Here are 9 crystals that contain cadmium. We calculated their band gap and maximum atomic spin moment with HSE03, using VASP. The geometries here were relaxed with PBEsol first. These calculations used them as they were. The mean atomic mass isn't a calculated result. It follows straight from the formula.

| crystal | structure | band gap (eV) | mean atomic mass (u) | max. spin moment of an atom (μB) |
|---|---|---|---|---|
| Cd2Re2O7 | Fd-3m | 0.00 | 64.5 | 1.8 |
| Mn2Cd2O7 | Fd-3m | 0.00 | 40.6 | 2.9 |
| Cr2CdS4 | spinel | 1.64 | 49.2 | 3.0 |
| Cr2CdSe4 | spinel | 1.15 | 76.0 | 3.1 |
| MnCdBi2 | P4/nmm | 0.00 | 146.3 | 4.2 |
| MnCdTe2 | P3m1 | 1.50 | 105.6 | 4.5 |
| MnCdSe2 | P3m1 | 1.37 | 81.3 | 4.5 |
| MnCdAg2Cl6 | R3 | 3.17 | 59.6 | 4.5 |
| MnCdAu2Cl6 | R3 | 2.70 | 77.4 | 4.5 |

Put the band gap next to the maximum atomic spin moment. Mostly, when one goes up, so does the other. But look at Cr2CdS4 and MnCdBi2. Cr2CdS4 has the larger band gap, 1.64 eV against 0.00 eV. Yet its maximum atomic spin moment is smaller: 3.0 μB against 4.2 μB.